Table of maximum gap near the Fermi level, maximum shift of a host atom, outward shift of the neighbours and defect formation energy for point defects in crystals that contain potassium

Using VASP at the PBEsol level, the maximum gap near the Fermi level, maximum shift of a host atom, outward shift of the neighbours and defect formation energy were obtained for 8 point defects in crystals that contain potassium. They are listed below.

```json
[
  {"crystal": "KLiTe", "crystal structure": "P4/nmm", "defect": "Te vacancy, +1.5% biaxial strain in the (001) plane, cell of 23 atoms", "max. gap near the Fermi level (eV)": 1.363, "max. shift of a host atom (Å)": 0.1, "mean outward shift of neighbours (Å)": 0.0, "defect formation energy (eV)": 3.939},
  {"crystal": "KTaO3", "crystal structure": "cubic perovskite", "defect": "K vacancy, cell of 34 atoms", "max. gap near the Fermi level (eV)": 2.161, "max. shift of a host atom (Å)": 0.0, "mean outward shift of neighbours (Å)": 0.0, "defect formation energy (eV)": 4.458},
  {"crystal": "K4ZnAsP", "crystal structure": "R3m", "defect": "Zn vacancy, cell of 27 atoms", "max. gap near the Fermi level (eV)": 0.750, "max. shift of a host atom (Å)": 1.8, "mean outward shift of neighbours (Å)": -1.0, "defect formation energy (eV)": 1.591},
  {"crystal": "KPt2S3", "crystal structure": "R-3m", "defect": "Pt-on-S antisite, cell of 24 atoms", "max. gap near the Fermi level (eV)": 1.137, "max. shift of a host atom (Å)": 0.2, "mean outward shift of neighbours (Å)": 0.0, "defect formation energy (eV)": 2.862},
  {"crystal": "KAuCl4", "crystal structure": "P2_1/c", "defect": "Au vacancy (site 2 of 2), cell of 23 atoms", "max. gap near the Fermi level (eV)": 1.238, "max. shift of a host atom (Å)": 1.2, "mean outward shift of neighbours (Å)": 0.0, "defect formation energy (eV)": 2.642},
  {"crystal": "KBe2BO3F2", "crystal structure": "R32", "defect": "F vacancy, cell of 35 atoms", "max. gap near the Fermi level (eV)": 4.661, "max. shift of a host atom (Å)": 0.1, "mean outward shift of neighbours (Å)": 0.1, "defect formation energy (eV)": 6.697},
  {"crystal": "CsKCl2", "crystal structure": "Cmcm", "defect": "Cs-on-K antisite, cell of 32 atoms", "max. gap near the Fermi level (eV)": 4.550, "max. shift of a host atom (Å)": 0.2, "mean outward shift of neighbours (Å)": 0.2, "defect formation energy (eV)": 0.255},
  {"crystal": "KH2Br3O", "crystal structure": "Pc", "defect": "Br vacancy (site 3 of 3), cell of 27 atoms", "max. gap near the Fermi level (eV)": 1.886, "max. shift of a host atom (Å)": 1.1, "mean outward shift of neighbours (Å)": -0.6, "defect formation energy (eV)": 1.164}
]
```

The extremes of maximum gap near the Fermi level are the F vacancy in KBe2BO3F2 with 4.661 eV and the Zn vacancy in K4ZnAsP with 0.750 eV. On the whole, the outward shift of the neighbours is larger where the maximum gap near the Fermi level is larger. The tendency does not hold for the Br vacancy in KH2Br3O and the Pt-on-S antisite in KPt2S3. Although the Br vacancy in KH2Br3O has the larger maximum gap near the Fermi level of the two (1.886 eV, 1.137 eV), its outward shift of the neighbours of -0.6 Å is smaller than the 0.0 Å of the Pt-on-S antisite in KPt2S3. We treat the defects as neutral. Their energies refer to exchange of atoms with the pure elements.